This table covers 13 crystals that contain zinc. The Young's modulus and elastic constant C11 shown for each were calculated with PET-OMat-S, with UPET as the code.

```
crystal,Young's modulus (GPa),C11 (GPa)
Li3Zn (Fm-3m),21,25.13
K2MgZnH6 (Fm-3m),72,63.50
Mg2Zn5Te6S (R3m),46,65.87
Li4ZnIn2Co (R3m),64,92.26
MgZn2Se2S (I-4m2),62,94.67
Zn4TeSeS2 (P-4m2),70,102.93
SrZnPdGe2 (I-4m2),76,107.38
MnZnCo4S8 (F-43m),106,122.38
HfZn3 (Fm-3m),57,130.80
HfZn (CsCl type),112,137.76
ZnSnN2 (P3m1),161,228.23
Mg2ZnN2 (I4/mmm),151,238.56
ZnNiW6 (Pm-3),231,453.08
```

- Crystals with a higher elastic constant C11 tend to have a higher Young's modulus as well, though not in every case.
- One exception is HfZn3 compared with K2MgZnH6: HfZn3 has the higher elastic constant C11 of the two (130.80 GPa against 63.50 GPa), yet its Young's modulus is lower (57 GPa against 72 GPa).
- Looking at the elastic constant C11, ZnNiW6 comes out on top with 453.08 GPa, and Li3Zn comes last with 25.13 GPa.

Calculations of this kind do not show whether all of these crystals can be made, and some of them exist only on paper.